Calculated band gap and ionisation energy of films that contain zirconium

For 8 films that contain zirconium we ran PBE0@PBE calculations in GPAW. The table shows the resulting band gap and ionisation energy. All structures used here were first relaxed with PBEsol.

```
crystal,crystal structure,film,band gap (eV),ionisation energy (eV)
ZrO2(010),Pnma,3.4 Å,7.11,8.8
Zr4HfO10(101),I4/m,8.5 Å,6.52,7.9
ZrSiC2(11-20),P3m1,6.6 Å,1.54,4.6
ZrS2(010),P2_1/c,12.7 Å,2.39,5.0
Ca2ZrSnS6(010),P2_1/c,10.5 Å,2.52,7.0
ZrGeO4(001),I4_1/a,10.5 Å,6.66,9.2
ZrHfO4(100),Pmmn,3.6 Å,6.24,7.7
Zr3S2O4(001),–,"8 Å, S at the surface",3.40,7.7
```

Crystals with a higher ionisation energy tend to have a larger band gap as well, though not in every case. An example that breaks the pattern: ZrGeO4(001) (ionisation energy 9.2 eV, band gap 6.66 eV) and ZrO2(010) (ionisation energy 8.8 eV, band gap 7.11 eV). Although the ionisation energy of ZrGeO4(001) is higher, its band gap is smaller. ZrO2(010) comes out on top in band gap, at 7.11 eV, while ZrSiC2(11-20) sits at the bottom with 1.54 eV. Crystals that contain oxygen (5 of them) have a mean band gap of 5.99 eV, whereas the other crystals average 2.15 eV.